### Computed minimum direct gap and electron affinity of selected films with (100) faces that contain tellurium

For 8 films with (100) faces that contain tellurium, minimum direct gap and electron affinity were computed at the PBE level using VASP 6.6.1 and are summarized in the table.

| crystal | crystal structure | film | minimum direct gap (eV) | electron affinity (eV) |
|---|---|---|---|---|
| ZnCd4Te5(100) | Imm2 | 9.2 Å | 1.4 | 3.877 |
| Cd4HgTe5(100) | Imm2 | 4.7 Å | 1.8 | 3.595 |
| GaInTeSe(100) | C2 | 4.2 Å | 1.5 | 3.987 |
| Pb3TeSe2(100) | Immm | 4.5 Å | 1.2 | 3.455 |
| Te5Se(100) | C2 | 17.5 Å | 0.6 | 4.665 |
| Sr3Cd3Ge3Te8Se4(100) | – | 13 Å, Se at the surface | 0.7 | 4.658 |
| Sc2GeTe2Se2(100) | Imm2 | 8.4 Å | 0.6 | 4.078 |
| Sn4PbTe4Se(100) | I4mm | 9.0 Å | 0.6 | 4.021 |

Among the listed crystals, electron affinity is largest for Te5Se(100) (4.665 eV) and smallest for Pb3TeSe2(100) (3.455 eV). In most cases the electron affinity is smaller where the minimum direct gap is larger. For GaInTeSe(100) and Pb3TeSe2(100) the trend does not hold: GaInTeSe(100) has the larger minimum direct gap (1.5 eV, 1.2 eV for Pb3TeSe2(100)), and its electron affinity of 3.987 eV is larger than the 3.455 eV of Pb3TeSe2(100).